This table collects calculated formation energy and density of states near the Fermi level for 6 crystals of space group Cm, obtained with PBE+D3(BJ) as implemented in GPAW 26.7.0. Mean atomic masses were obtained from the formulas, not from the calculations.

| crystal | formation energy (eV/atom) | DOS within 0.2 eV of the Fermi level (states/eV per atom) | mean atomic mass (u) |
|---|---|---|---|
| Hf3Te3Se2S | -1.13 | 0.20 | 123.1 |
| TiPdMoSe6 | -0.60 | 0.25 | 80.5 |
| ZrHf2Te3Se3 | -1.08 | 0.22 | 118.7 |
| TaNbTe2Se2 | -0.62 | 0.78 | 114.5 |
| SrZrC2I2 | -0.81 | 0.35 | 76.1 |
| Ga2Sb2Te5Se | -0.17 | 0.36 | 110.0 |

In general, a higher density of states near the Fermi level goes with a higher formation energy in this table, though not in every case. This does not hold for TaNbTe2Se2 and TiPdMoSe6. The density of states near the Fermi level of TaNbTe2Se2 is higher (0.78 states/eV per atom against 0.25 states/eV per atom), while its formation energy is lower (-0.62 eV/atom against -0.60 eV/atom). Among these crystals, the highest formation energy belongs to Ga2Sb2Te5Se, at -0.17 eV/atom, and the lowest to Hf3Te3Se2S, at -1.13 eV/atom.